We list 6 arsenic vacancies in crystals that contain phosphorus in the table below. Each row shows the gap between filled and empty levels, outward shift of the neighbours, maximum atomic spin moment and maximum shift of a host atom of one crystal. These values were computed with PBEsol in VASP 6.6.1.

| crystal | crystal structure | defect | gap between filled and empty levels (eV) | mean outward shift of neighbours (Å) | max. spin moment of an atom (μB) | max. shift of a host atom (Å) |
|---|---|---|---|---|---|---|
| Al5As3P2 | Cm | As vacancy (site 1 of 3), cell of 29 atoms | 0.000 | -0.3 | 0.0 | 0.4 |
| Al2AsP | P-4m2 | As vacancy, cell of 31 atoms | 0.000 | -0.3 | 0.0 | 0.4 |
| Al3GaAs2P2 | Pm | As vacancy (next to 4 Al), cell of 31 atoms | 0.000 | -0.3 | 0.0 | 0.5 |
| Al4AsP3 | Cm | As vacancy, cell of 31 atoms | 0.142 | -0.3 | 0.0 | 0.4 |
| Al3BAs2P2 | P3m1 | As vacancy (next to 1 Al and 3 B), cell of 31 atoms | 0.192 | 0.8 | 0.2 | 1.1 |
| B3SbAsP | P3m1 | As vacancy, cell of 23 atoms | 0.581 | 0.7 | 0.3 | 0.9 |

As a rule, a larger gap between filled and empty levels goes with a larger maximum atomic spin moment in this table.